Listed below are 7 crystals of space group P2 together with their band gap and formation energy, as calculated with PBE in VASP 6.6.1. The mean atomic mass is not a result of the calculations. It follows directly from the chemical formula.

| crystal | mean atomic mass (u) | band gap (eV) | formation energy (eV/atom) |
|---|---|---|---|
| AlAgMo2O8 | 38 | 1.024 | −1.884 |
| LaScTa2O8 | 56 | 3.928 | −3.188 |
| Hf2WSiO8 | 58 | 0.000 | −2.728 |
| CaHfTa2O8 | 59 | 4.058 | −3.136 |
| MgHgW2O8 | 60 | 2.395 | −1.958 |
| In3Cu5O4 | 61 | 0.000 | −0.457 |
| InGeBiTe4 | 130 | 0.000 | −0.124 |

On the whole, the band gap is smaller in crystals whose formation energy is higher, although not in every case. The tendency breaks down for AlAgMo2O8 and Hf2WSiO8: AlAgMo2O8 has the higher formation energy of the two (−1.884 eV/atom against −2.728 eV/atom), yet its band gap (1.024 eV) is larger than that of Hf2WSiO8 (0.000 eV). The formation energy is highest for InGeBiTe4 (−0.124 eV/atom) and lowest for LaScTa2O8 (−3.188 eV/atom).

As a rule, the band gaps from PBE fall below those found in measurements.